Crystals of space group Pmmm that contain silicon: density and volume per atom

Values of density and volume per atom for 13 crystals of space group Pmmm that contain silicon are given below. They were computed with VASP using r2SCAN.

```
crystal	density (g/cm³)	volume per atom (Å³)
Hf2SiGe	10.48	18.122
Hf7TaSi8	9.95	17.264
Hf7NbSi8	9.40	17.300
Hf2TaNbSi4	9.38	16.445
Hf2TiNbSi4	7.80	16.238
Zr2SiGe	6.24	18.849
SiGe2SnO8	6.03	9.646
SiGe3O8	5.78	8.953
HfTi2SiO8	5.74	10.378
Ti2SiGe	5.34	15.269
TiSi2SnO8	5.03	9.653
CoNi3Si8	5.00	12.734
ZrTi2VSi4	4.87	14.919
```

- Volume per atom ranges from 8.953 Å³ for SiGe3O8 to 18.849 Å³ for Zr2SiGe.
- The data show a general tendency for density to increase as volume per atom increases.
- One exception: volume per atom is 14.919 Å³ for ZrTi2VSi4 and 8.953 Å³ for SiGe3O8, while density is 4.87 g/cm³ for ZrTi2VSi4 and 5.78 g/cm³ for SiGe3O8, so the density of ZrTi2VSi4 is lower despite its larger volume per atom.
- The tendency also fails for Zr2SiGe relative to Hf7TaSi8. With volume per atom values of 18.849 Å³ and 17.264 Å³, Zr2SiGe has the larger volume per atom, whereas its density of 6.24 g/cm³ is lower than the value of 9.95 g/cm³ for Hf7TaSi8.
- Dividing the mean atomic mass (in u) by the volume per atom (in Å³) and multiplying by 1.6605 yields the density in g/cm³.
- Volume per atom neither rises nor falls consistently down the group in the series Ti2SiGe 15.269 Å³, Zr2SiGe 18.849 Å³, Hf2SiGe 18.122 Å³.
- For the 4 entries that contain oxygen, the mean volume per atom is 9.658 Å³. It is 16.349 Å³ for all other entries.

Calculations like these do not establish that every listed crystal can be made. Some are known only on paper.